**Computed mean nearest-neighbour distance and net spin moment per atom for films with (001) faces**

For 14 films with (001) faces, the mean nearest-neighbour distance and net spin moment per atom were calculated with PBE using GPAW, and the results are collected below.

| crystal | crystal structure | film | mean nearest-neighbour distance (Å) | net moment per atom (μB) |
|---|---|---|---|---|
| NaMnF4(001) | P2_1/c | 11.2 Å | 1.9309 | 0.7 |
| SrCaMnO4(001) | – | 12 Å, Ca at the surface | 2.0830 | 0.4 |
| Sr2MnO4(001) | – | 12 Å, Sr at the surface | 2.1124 | 0.4 |
| BaSrMnO4(001) | – | 12 Å, Ba at the surface | 2.1297 | 0.4 |
| MnS2(001) | Pa-3 | 8.3 Å | 2.2520 | 0.8 |
| Ni(001) | fcc | 8.8 Å | 2.4510 | 0.7 |
| Fe(001) | – | 7 Å, Fe at the surface | 2.4533 | 2.7 |
| Co4Ir(001) | C2/m | 5.4 Å | 2.4634 | 1.5 |
| Co(001) | – | 12 Å, Co at the surface | 2.4662 | 1.7 |
| Fe2NiRu2(001) | – | 7 Å, Ru at the surface | 2.4675 | 1.4 |
| Fe2Co5(001) | – | 12 Å, Fe at the surface | 2.4806 | 2.0 |
| Co2Ir(001) | C2/c | 8.3 Å | 2.5139 | 1.3 |
| Mn2Fe2Ni(001) | – | 7 Å, Mn at the surface | 2.5165 | 2.8 |
| Co2Pd3(001) | – | 10 Å, Co at the surface | 2.5950 | 1.0 |

Averaged over the 4 crystals that contain iron, the net spin moment per atom is 2.2 μB, against 0.9 μB for the rest. Crystals with a larger net spin moment per atom tend to have a larger mean nearest-neighbour distance as well. Exceptions exist. One is Fe(001), whose net spin moment per atom of 2.7 μB is larger than the 1.0 μB of Co2Pd3(001), while its mean nearest-neighbour distance of 2.4533 Å is smaller than the 2.5950 Å of Co2Pd3(001).